# Minimum direct gap and mean nearest-neighbour distance of crystals of space group Fm-3m

This table gives calculated values of the minimum direct gap and mean nearest-neighbour distance for 7 crystals of space group Fm-3m. The calculations used AM05 as implemented in SIESTA.

```
crystal    minimum direct gap (eV)  mean nearest-neighbour distance (Å)
Cs2PdF6                        2.3                               2.2017
NaNF6                          1.6                               1.6537
NaSbF6                         4.4                               1.9731
NaAsF6                         4.7                               1.8384
NaLaZr2O6                      2.6                               2.2264
K2PtH6                         4.1                               1.9284
NaPF6                          7.2                               1.7182
```

Knowing the minimum direct gap of a crystal in this table says little about its mean nearest-neighbour distance. Along NaNF6 1.6 eV, NaPF6 7.2 eV, NaAsF6 4.7 eV, NaSbF6 4.4 eV, one element changes down a single group, and the minimum direct gap goes up and down rather than in one direction.